**Results for crystals that contain rhodium: maximum atomic spin moment, volume per atom and formation energy**

In VASP, we ran PBE+U calculations on 15 crystals that contain rhodium. The table holds the resulting maximum atomic spin moment, volume per atom and formation energy. Unlike the other columns, the mean atomic mass comes straight from the formula and not from the calculations.

```
crystal                max. spin moment of an atom (μB)  volume per atom (Å³)  mean atomic mass (u)  formation energy (eV/atom)
Ba2VRhO6 (Fm-3m)                                   0.00                  12.8                  52.5                      -2.474
LiNiRhF6 (P4_2nm)                                  1.84                  11.4                  31.4                      -2.353
Na3V3RhO8 (C2/m)                                   1.84                  11.6                  30.2                      -2.148
RbCoRhF6 (Imma)                                    2.78                  16.0                  40.1                      -2.357
CoAgRhF6 (P4_2nm)                                  2.79                  13.8                  42.6                      -1.852
Cr2Rh2O7 (Fd-3m)                                   2.83                  10.1                  38.3                      -1.528
Cr2RhP2O10 (P2_1/c)                                2.86                  11.7                  28.6                      -2.272
Ca3FeRhO6 (R-3c)                                   4.19                  12.2                  34.1                      -2.494
LiFeRhO4 (Imma)                                    4.22                  11.0                  32.8                      -1.648
EuCoRh8Si2 (I4_1/amd)                              6.64                  15.2                  90.9                      -0.345
Eu2Rh6Ir6P7 (P-3)                                  6.67                  15.0                 109.1                      -0.707
EuRh6Si3Ge (P-6m2)                                 6.67                  15.2                  84.2                      -0.792
La3EuAl14Rh2 (Imm2)                                6.71                  20.9                  57.6                      -0.532
Eu3Rh2Si2 (Pbcm)                                   6.74                  23.1                 102.6                      -0.638
GdZnRh (Pnma)                                      6.92                  19.6                 108.5                      -0.662
```

As a tendency, a crystal with a higher formation energy also has a larger maximum atomic spin moment. Na3V3RhO8 and Ca3FeRhO6 go against this tendency. The formation energy is -2.148 eV/atom for Na3V3RhO8 and -2.494 eV/atom for Ca3FeRhO6, so it is higher for Na3V3RhO8, but the maximum atomic spin moment of Na3V3RhO8 is smaller: 1.84 μB compared with 4.19 μB. EuCoRh8Si2 is another exception. Its formation energy of -0.345 eV/atom is higher than the value of -0.662 eV/atom for GdZnRh, yet its maximum atomic spin moment, 6.64 μB, is smaller than that of GdZnRh (6.92 μB).